### Sheets that contain scandium, interlayer binding energy, mean nearest-neighbour distance and layer spacing

This entry collects interlayer binding energy, mean nearest-neighbour distance and layer spacing of 9 sheets that contain scandium. We calculated everything with PBE+D3(BJ), using VASP.

| crystal | form | binding energy of the two layers (J/m²) | mean nearest-neighbour distance (Å) | layer spacing (Å) |
|---|---|---|---|---|
| ScGeSbSe4 | turned 180°, Se over Se | 0.2647 | 2.67 | 13.3848 |
| ScSbTe2Se | turned 180°, Se over Sc | 0.3697 | 2.85 | 9.9474 |
| ScGaS3 | turned 180°, S over a deeper S | 0.3502 | 2.34 | 8.9569 |
| Sc2Te2Se | parallel, Te over Te | 0.4000 | 2.77 | 9.7392 |
| Sc2CdSe4 | parallel, Se over a deeper Se | 0.2849 | 2.55 | 13.0600 |
| ScSbTe3 | turned 180°, Te over Te | 0.2645 | 2.92 | 10.8698 |
| ScBiTeSe2 | parallel, Te over Sc | 0.3757 | 2.83 | 9.7826 |
| ScSbTeSe2 | parallel, Te over a deeper Se | 0.4242 | 2.80 | 9.6254 |
| ScInTe2S | turned 180°, S over a deeper Te | 0.3819 | 2.76 | 9.3550 |

ScSbTeSe2 comes out with the highest interlayer binding energy, 0.4242 J/m². The lowest interlayer binding energy belongs to ScSbTe3, at 0.2645 J/m². There is a general tendency for a larger layer spacing to come with a lower interlayer binding energy. Not every pair follows it. For Sc2Te2Se the layer spacing is 9.7392 Å and for ScGaS3 it is 8.9569 Å, but the interlayer binding energy of Sc2Te2Se (0.4000 J/m²) is higher than that of ScGaS3 (0.3502 J/m²). If we group the 6 crystals that contain tellurium on their own, their interlayer binding energy averages 0.3693 J/m². The others average 0.2999 J/m².